**Table of volume per atom and band gap for crystals of space group Ia-3**

Here are 12 crystals of space group Ia-3. The columns show volume per atom and band gap. These are calculated values. The method is r2SCAN, and the program is VASP 6.6.1.

```
crystal	volume per atom (Å³)	band gap (eV)
Sn	32.2	0.000
Al	23.6	0.000
Ge	21.2	0.000
Zn3As2	20.3	0.189
La2O3	18.4	3.901
Si	18.3	0.000
Zn3P2	18.2	0.627
Y2O3	14.9	4.668
Sc2O3	12.0	4.421
Ga2O3	10.0	3.174
Al2O3	8.8	6.337
C	5.6	2.682
```

Here the band gap goes up and down: Sc2O3 4.421 eV, Y2O3 4.668 eV, La2O3 3.901 eV. The only change is one element, going down its group. Compare the band gap with the volume per atom. Crystals with a larger band gap mostly have a smaller volume per atom. This is a tendency, not a rule.

Not every pair fits. Y2O3 has the larger band gap, 4.668 eV compared with 2.682 eV for C. Its volume per atom, 14.9 Å³, is larger than the 5.6 Å³ of C. Consider the crystals that contain oxygen. There are 5 of them. On average their band gap is 4.500 eV, against 0.500 eV for the others.